**Calculated mean nearest-neighbour distance and work function of films with (111) faces**

The table lists the mean nearest-neighbour distance and work function of 7 films with (111) faces, calculated with r2SCAN in VASP 6.6.1.

| crystal | crystal structure | film | mean nearest-neighbour distance (Å) | work function (eV) |
|---|---|---|---|---|
| Ni3Ge(111) | Cu3Au type | 8.1 Å | 2.47 | 4.907 |
| Al3Cu(111) | Cu3Au type | 6.7 Å | 2.68 | 4.136 |
| Cd3Ni(111) | Cu3Au type | 9.5 Å | 2.76 | 4.309 |
| Pd(111) | fcc | 13.4 Å | 2.76 | 5.221 |
| Al(111) | fcc | 9.3 Å | 2.81 | 4.060 |
| YSn3(111) | Cu3Au type | 10.7 Å | 3.15 | 3.912 |
| SrCa3(111) | Cu3Au type | 9.7 Å | 3.96 | 2.935 |

As a rule, though with exceptions, the crystals with a larger work function have a smaller mean nearest-neighbour distance. Pd(111) and Al3Cu(111) run against this tendency: Pd(111) has the larger work function (5.221 eV against 4.136 eV), yet its mean nearest-neighbour distance is larger (2.76 Å against 2.68 Å). The largest mean nearest-neighbour distance in the table belongs to SrCa3(111), at 3.96 Å. The smallest mean nearest-neighbour distance belongs to Ni3Ge(111), at 2.47 Å.